Calculations with LAK in VASP 6.6.1 give the effective hole mass and effective electron mass of the 14 crystals of two elements listed here. The crystal structures had been relaxed with r2SCAN before these calculations. The column for mean atomic mass is derived from the formula rather than from the calculations.

<table>
<tr><th>crystal</th><th>structure</th><th>hole mass (mₑ)</th><th>electron mass (mₑ)</th><th>mean atomic mass (u)</th></tr>
<tr><td>SnC</td><td>P6_3mc</td><td>0.26</td><td>0.118</td><td>65.36</td></tr>
<tr><td>Y2Se3</td><td>Immm</td><td>0.44</td><td>0.455</td><td>82.95</td></tr>
<tr><td>SiC</td><td>P6_3mc</td><td>0.60</td><td>0.593</td><td>20.05</td></tr>
<tr><td>Si11Sn</td><td>Cm</td><td>0.33</td><td>0.297</td><td>35.64</td></tr>
<tr><td>Ga3Fe</td><td>P4_2/mnm</td><td>1.95</td><td>0.965</td><td>66.25</td></tr>
<tr><td>ZrSe2</td><td>Pca2_1</td><td>0.35</td><td>1.229</td><td>83.06</td></tr>
<tr><td>HfO2</td><td>P4_2/mnm</td><td>1.95</td><td>0.776</td><td>70.16</td></tr>
<tr><td>ZnCl2</td><td>Pna2_1</td><td>1.40</td><td>0.436</td><td>45.43</td></tr>
<tr><td>Si5Sn3</td><td>Pm</td><td>0.17</td><td>0.227</td><td>62.07</td></tr>
<tr><td>P2Se5</td><td>Fdd2</td><td>1.01</td><td>0.534</td><td>65.26</td></tr>
<tr><td>TiO2</td><td>C2/m</td><td>3.75</td><td>2.194</td><td>26.62</td></tr>
<tr><td>ZrO2</td><td>C2/m</td><td>4.12</td><td>2.330</td><td>41.07</td></tr>
<tr><td>HfSe2</td><td>Pca2_1</td><td>0.31</td><td>0.966</td><td>112.14</td></tr>
<tr><td>CrF2</td><td>P2_1/c</td><td>5.89</td><td>2.540</td><td>30.00</td></tr>
</table>

Of the crystals in the table, CrF2 has the largest effective electron mass at 2.540 mₑ, and SnC has the smallest, at 0.118 mₑ. On the whole, the effective electron mass and the effective hole mass rise together: where the effective electron mass is larger, the effective hole mass is mostly larger too. One counterexample is HfSe2, whose effective electron mass of 0.966 mₑ is larger than that of ZnCl2 (0.436 mₑ), although its effective hole mass, 0.31 mₑ, is smaller than the 1.40 mₑ of ZnCl2. On average, the effective electron mass is 1.767 mₑ for the 3 crystals that contain oxygen and 0.760 mₑ for the rest.